The table lists the band gaps of 15 crystals that contain selenium, calculated with revTPSS in VASP 6.6.1. Structural relaxation was carried out separately, with PBE, before these values were calculated. The mean atomic mass given for each crystal follows from its formula alone.

| crystal | mean atomic mass (u) | band gap (eV) |
|---|---|---|
| Pb2TeSe (P-4m2) | 155.24 | 0.52 |
| Hg2TeSe (P-4m2) | 151.94 | 0.00 |
| Pb3TeSeS (Cm) | 143.37 | 0.57 |
| PbSe (rock salt) | 143.09 | 0.47 |
| Pb7Se5S2 (Immm) | 136.38 | 0.46 |
| SnPb4Se3S2 (R-3m) | 124.85 | 0.25 |
| Cd2TeSe (P-4m2) | 107.85 | 0.60 |
| WSe3 (P-42_1m) | 105.19 | 0.63 |
| HfSnSe4 (Cmmm) | 102.18 | 0.00 |
| HfWSe8 (P422) | 99.41 | 0.00 |
| Zn2TeSe (P-4m2) | 84.33 | 1.04 |
| AlGaIn2Se6 (R3) | 80.02 | 0.00 |
| Ge3TeSeS (Cm) | 76.09 | 0.00 |
| Ni3Se2 (R32) | 66.80 | 0.00 |
| Zn2SeS (P3m1) | 60.45 | 1.59 |

Moving one element down its group gives the series Zn2TeSe 1.04 eV, Cd2TeSe 0.60 eV, Hg2TeSe 0.00 eV. The band gap goes down at each step. Within this set, the mean atomic mass and the band gap vary largely independently of each other.